Maximum atomic spin moments of crystals that contain rubidium

VASP was used to calculate the maximum atomic spin moments of 9 crystals that contain rubidium with r2SCAN, and the results were entered in the table. Structural relaxation had been carried out earlier with a different method, PBE+U. The column of mean atomic masses was obtained from the formulas, not from the calculations.

```
crystal                mean atomic mass (u)  max. spin moment of an atom (μB)
RbVAgF6 (Imma)                         39.8                              1.24
RbKV2F8 (Pmmn)                         31.5                              1.85
Rb4VCu3F12 (I4/mmm)                    40.6                              1.86
Rb2Co4O7 (C2/m)                        39.9                              2.78
Rb3MnPtO4 (Cmcm)                       63.4                              3.59
Rb3Fe2NiF9 (P6_3/mmc)                  39.9                              3.67
Rb2CdFeF6 (P4/mmm)                     45.3                              3.68
RbFeAg2O3 (Pnma)                       57.9                              3.87
RbMnTlF6 (Imma)                        51.0                              4.52
```

RbMnTlF6 showed the largest maximum atomic spin moment in the table (4.52 μB), while the smallest maximum atomic spin moment, 1.24 μB, was found for RbVAgF6. A higher mean atomic mass mostly went together with a larger maximum atomic spin moment.

Compared with Rb2CdFeF6, Rb3MnPtO4 had a higher mean atomic mass, 63.4 u against 45.3 u, but a smaller maximum atomic spin moment, 3.59 μB against 3.68 μB, contrary to the tendency. Divided into the 3 crystals that contain vanadium and the remaining ones, the table gave mean values of maximum atomic spin moment of 1.65 μB and 3.69 μB. The mean atomic mass was almost equal for RbVAgF6 (39.8 u) and Rb2Co4O7 (39.9 u), whereas the maximum atomic spin moment was distinctly different (1.24 μB and 2.78 μB).